### Crystals of space group P6/mmm that contain tin and their calculated shear modulus, transverse speed of sound, bulk modulus and lattice parameter a

For 12 crystals of space group P6/mmm that contain tin, the shear modulus, transverse speed of sound, bulk modulus and lattice parameter a given below were obtained from PET-OMat-S calculations performed in UPET.

| crystal | shear modulus (GPa) | transverse speed of sound (km/s) | bulk modulus (GPa) | a (Å) |
|---|---|---|---|---|
| LaYRh6Sn4 | 62 | 2.613 | 124.2 | 5.82 |
| LaCu3Sn2 | 26 | 1.840 | 75.4 | 5.81 |
| LaRu3Sn2 | 55 | 2.428 | 132.7 | 5.78 |
| LaOs3Sn2 | 54 | 2.054 | 158.4 | 5.71 |
| LaNi3Sn2 | 45 | 2.347 | 101.5 | 5.69 |
| YRu3Sn2 | 58 | 2.564 | 138.4 | 5.67 |
| IrSn | 68 | 2.322 | 148.4 | 5.66 |
| LaFe3Sn2 | 48 | 2.476 | 76.2 | 5.61 |
| LaYCo6Sn4 | 69 | 2.894 | 116.3 | 5.60 |
| FeNiSn2 | 47 | 2.393 | 97.5 | 5.31 |
| HfMn6Ge2Sn4 | 74 | 2.878 | 100.4 | 5.29 |
| CoSn | 63 | 2.695 | 117.2 | 5.29 |

A higher transverse speed of sound generally goes with a higher shear modulus in this set. Comparing LaFe3Sn2 with IrSn gives a counterexample. The transverse speed of sound of LaFe3Sn2 (2.476 km/s) exceeds that of IrSn (2.322 km/s), while the shear modulus of LaFe3Sn2 (48 GPa) is lower than that of IrSn (68 GPa). A similar departure occurs for LaNi3Sn2 and LaOs3Sn2. Although LaNi3Sn2 has the higher transverse speed of sound (2.347 km/s, compared with 2.054 km/s for LaOs3Sn2), the shear modulus of LaNi3Sn2 is lower, at 45 GPa against 54 GPa. LaNi3Sn2 and IrSn have nearly the same transverse speed of sound (2.347 km/s and 2.322 km/s), but their shear modulus differs clearly: 45 GPa against 68 GPa. With 2.894 km/s, LaYCo6Sn4 shows the highest transverse speed of sound of the crystals listed, whereas LaCu3Sn2 shows the lowest transverse speed of sound, 1.840 km/s. The mean transverse speed of sound is 2.690 km/s among the 3 crystals that contain yttrium and 2.381 km/s among the remainder.